The following table covers 8 crystals that contain sulfur and gives their maximum atomic spin moments as calculated with LDA (VWN) in FLEUR. Before these runs, PBE relaxes each crystal structure. The calculations do not produce the mean atomic mass. The formula determines it.

| crystal | max. spin moment of an atom (μB) | mean atomic mass (u) |
|---|---|---|
| EuZnS2 (R-3m) | 6.77 | 70 |
| NdS (rock salt) | 3.43 | 88 |
| NdHS (P4/nmm) | 3.09 | 59 |
| KCrS2 (R-3m) | 2.87 | 39 |
| Cr2CdS4 (spinel) | 2.82 | 49 |
| Cr2HgS4 (spinel) | 2.80 | 62 |
| KTiS2 (R-3m) | 0.25 | 38 |
| FeS (zinc blende) | 0.00 | 44 |

The maximum atomic spin moment ranges from 0.00 μB for FeS up to 6.77 μB for EuZnS2. A larger maximum atomic spin moment usually goes with a higher mean atomic mass in this set. One exception is KCrS2 compared with Cr2HgS4. Its maximum atomic spin moment is larger (2.87 μB against 2.80 μB), while its mean atomic mass is lower (39 u against 62 u).